The table lists the maximum zone-centre phonon frequency without LO shift, effective electron mass and electronic permittivity of 15 crystals that contain oxygen, calculated with r2SCAN in the unnamed plane-wave code.

```
crystal    structure  max. phonon at Γ, no LO shift (cm⁻¹)  electron mass (mₑ)  electronic relative permittivity
Na2SO4          Fddd                               1149.76                 0.5                             2.190
SiO2          P3_221                               1163.59                 0.5                             2.383
GeO2          P6_222                               1047.08                 0.4                             2.602
K3TaO8         I-42m                                901.56                 1.5                             2.603
SnSiO4            P2                               1078.00                 0.5                             2.979
Si2N2O        Cmc2_1                               1081.77                 0.5                             3.194
La2SiGeO7         Cm                                969.27                 0.5                             3.267
BaBiAsO6        P312                                657.86                 0.5                             3.810
BaMgSO          Cmcm                                670.74                 0.5                             4.099
BaSrHf2O6       Imm2                                816.67                 0.6                             4.213
Sc2GaInO6         R3                                649.74                 0.4                             4.321
HfO2            Pbcn                                786.83                 1.0                             4.384
HfO2        P4_2/nmc                                675.59                 0.9                             4.728
Ba2TaBiO6        R-3                                775.24                 0.5                             5.135
SrTiO3        I4/mcm                                835.01                 0.6                             5.652
```

A higher electronic permittivity tends to go with a lower maximum zone-centre phonon frequency without LO shift in this table. Counter to this tendency, the maximum zone-centre phonon frequency without LO shift of SrTiO3 (835.01 cm⁻¹) is higher than that of BaBiAsO6 (657.86 cm⁻¹), even though the electronic permittivity of SrTiO3 is higher (5.652 vs 3.810). For the 4 crystals that contain silicon, the mean electronic permittivity comes to 2.956. The remaining crystals average 3.976. The electronic permittivity ranges from 2.190 for Na2SO4 to 5.652 for SrTiO3.